### Calculated densities of states near the Fermi level of crystals of three elements

The densities of states near the Fermi level of 9 crystals of three elements were calculated with rev-vdW-DF2, using VASP, and are collected in the table. Before these calculations, the structures were relaxed with PBE+D3(BJ). The mean atomic mass is not a calculated result. It follows from the formula.

| crystal | DOS within 0.2 eV of the Fermi level (states/eV per atom) | mean atomic mass (u) |
|---|---|---|
| TaAsI (P3m1) | 0.7 | 128 |
| VBiC2 (P3m1) | 0.5 | 71 |
| NbPBr (P-6m2) | 0.5 | 68 |
| HfTaSe4 (P2/m) | 0.4 | 113 |
| TaSnSe4 (P-3m1) | 0.3 | 103 |
| TaSn2Se6 (P-3m1) | 0.3 | 99 |
| CuSbSe2 (Immm) | 0.2 | 86 |
| ScNbS4 (P2/m) | 0.1 | 44 |
| Ga3InTe4 (P3m1) | 0.0 | 104 |

In this table the density of states near the Fermi level and the mean atomic mass show no clear relation.